For 7 tin-doped crystals that contain sulfur, the change in volume per atom, distance to the site's neighbours and maximum gap near the Fermi level were calculated with rVV10, using the unnamed plane-wave code, and are given in the following table.

| crystal | crystal structure | defect | change in volume (%) | mean distance to neighbours (Å) | max. gap near the Fermi level (eV) |
|---|---|---|---|---|---|
| GaS | P6_3/mmc | Sn-doped, cell of 32 atoms | 2.38 | 2.63 | 0.595 |
| GeS | Pnma | Sn-doped, cell of 32 atoms | 1.16 | 2.69 | 1.309 |
| MoS2 | P6_3/mmc | Sn-doped, cell of 24 atoms | 3.67 | 3.03 | 0.299 |
| WS2 | P6_3/mmc | Sn-doped, cell of 24 atoms | 3.63 | 2.56 | 0.503 |
| Al4Se3S | P3m1 | Sn-doped, cell of 32 atoms | 0.85 | 2.69 | 0.996 |
| GeS2 | P4_2/nmc | Sn-doped, cell of 24 atoms | 2.09 | 2.44 | 0.715 |
| SiS2 | P2_1/c | Sn-doped, cell of 36 atoms | 2.13 | 2.44 | 2.350 |

The maximum gap near the Fermi level and the change in volume per atom tend to move in opposite directions across the table. A counterexample is provided by Sn-doped SiS2 and Sn-doped Al4Se3S. The maximum gap near the Fermi level is 2.350 eV for Sn-doped SiS2 and 0.996 eV for Sn-doped Al4Se3S, so that of Sn-doped SiS2 is larger. The change in volume per atom is 2.13 % for Sn-doped SiS2 and 0.85 % for Sn-doped Al4Se3S, so that of Sn-doped SiS2 is larger. Of all crystals listed, Sn-doped MoS2 has the largest change in volume per atom (3.67 %) and Sn-doped Al4Se3S the smallest (0.85 %).